For 11 films that contain nickel, we collect here the surface energy and mean nearest-neighbour distance as calculated with PET-OMat-S using UPET.

```
crystal         crystal structure    film  surface energy (J/m²)  mean nearest-neighbour distance (Å)
ZrNi(010)                    Cmcm  20.0 Å                   1.29                                2.632
NbNi3(100)                   Pmmn   6.3 Å                   2.23                                2.515
NiCuRu2(11-20)               R-3m   6.5 Å                   2.30                                2.497
NiAg(11-20)               WC type   8.1 Å                   1.05                                2.491
Al2Ni3Sb2(010)                 Cm   7.9 Å                   1.11                                2.460
Fe2Ni(110)                 I4/mmm   3.5 Å                   2.44                                2.446
NiRuSi4(100)                 C2/m   6.3 Å                   1.22                                2.349
NiPdSiGe(100)              Pmn2_1   5.1 Å                   1.17                                2.338
NiSi(010)                    Pmmn  14.6 Å                   1.66                                2.329
Ni7RuSi4(100)                C2/m   5.1 Å                   1.95                                2.276
FeNiB2(010)                Pmn2_1   5.1 Å                   2.09                                1.898
```

Knowing the mean nearest-neighbour distance of a crystal here tells us little about its surface energy. Although Al2Ni3Sb2(010) and Fe2Ni(110) are almost identical in mean nearest-neighbour distance (2.460 Å versus 2.446 Å), they differ noticeably in surface energy (1.11 J/m² versus 2.44 J/m²).